For 7 crystals that contain oxygen we compute the minimum direct gap, mean nearest-neighbour distance and density with AM05 in SIESTA. The table gives the values.

```
crystal	structure	minimum direct gap (eV)	mean nearest-neighbour distance (Å)	density (g/cm³)
TiO2	Pbcn	2.693	1.8696	4.33
Nb2O5	Cmmm	2.110	1.9352	4.56
SnO2	P4_2/nmc	0.596	2.0711	7.15
Na3AgO2	R-3m	1.615	2.0986	2.92
KNbO3	Amm2	2.680	2.0831	4.64
ScBO3	R-3c	4.261	1.5334	3.47
Li2MoO4	spinel	3.827	1.8883	3.79
```

ScBO3 has the largest minimum direct gap in the table (4.261 eV), and SnO2 has the smallest minimum direct gap (0.596 eV). Sorting by minimum direct gap, we find that the mean nearest-neighbour distance mostly falls as the minimum direct gap rises. A comparison of Na3AgO2 and SnO2 runs against this tendency. Na3AgO2 has the larger minimum direct gap of the two (1.615 eV against 0.596 eV), while its mean nearest-neighbour distance (2.0986 Å) is larger than that of SnO2 (2.0711 Å).